Calculated values, PBE in Quantum ESPRESSO: band gap, surface energy and electron affinity for 16 films that contain zinc, one row per crystal.

```
crystal	crystal structure	film	band gap (eV)	surface energy (J/m²)	electron affinity (eV)
ZnGeO3(11-20)	R3c	7.6 Å	1.54	0.859	5.63
ZnSnO3(100)	C2/m	6.3 Å	0.63	0.554	5.59
ZnIn2Se4(101)	I-42m	10.5 Å	1.02	0.412	4.73
ZnGeN2(010)	Pna2_1	9.7 Å	1.54	1.558	4.46
ZnAlInS4(11-20)	R3m	7.9 Å	1.46	0.317	4.38
MgZn2CdO4(010)	Cm	5.1 Å	1.50	0.899	4.27
Zn5Te3Se2(11-20)	R3m	6.4 Å	1.76	0.255	3.65
MgZn4Te4Se(100)	Imm2	4.4 Å	1.89	0.201	3.59
Zn2BeHg2Te5(11-20)	R3m	4.4 Å	1.77	0.097	3.58
Li2ZnCdP2(11-20)	R3m	6.3 Å	0.92	0.573	3.44
LiZnN(110)	half-Heusler	5.2 Å	0.67	1.052	3.43
Zn4BeSe5(100)	I-4m2	4.0 Å	2.49	0.248	3.26
Zn5Te2Se2S(11-20)	R3m	4.1 Å	2.45	0.170	3.26
ZnS(11-20)	P6_3mc	3.8 Å	2.99	0.301	3.23
ZnTe(11-20)	wurtzite	4.3 Å	2.70	0.171	2.91
Mg5ZnO6(100)	C2/m	19.2 Å	3.13	0.855	1.93
```

As a rough rule, a larger band gap comes with a smaller electron affinity in these crystals. ZnGeO3(11-20) and LiZnN(110) do not fit the trend: band gap 1.54 eV against 0.67 eV, yet electron affinity 5.63 eV against 3.43 eV, so the electron affinity of ZnGeO3(11-20) is larger. There is one more case of this kind. Although the band gap of ZnGeN2(010) (1.54 eV) is larger than that of Li2ZnCdP2(11-20) (0.92 eV), the electron affinity of ZnGeN2(010) is larger, 4.46 eV compared with 3.44 eV for Li2ZnCdP2(11-20). The band gap runs from 0.63 eV for ZnSnO3(100) up to 3.13 eV for Mg5ZnO6(100).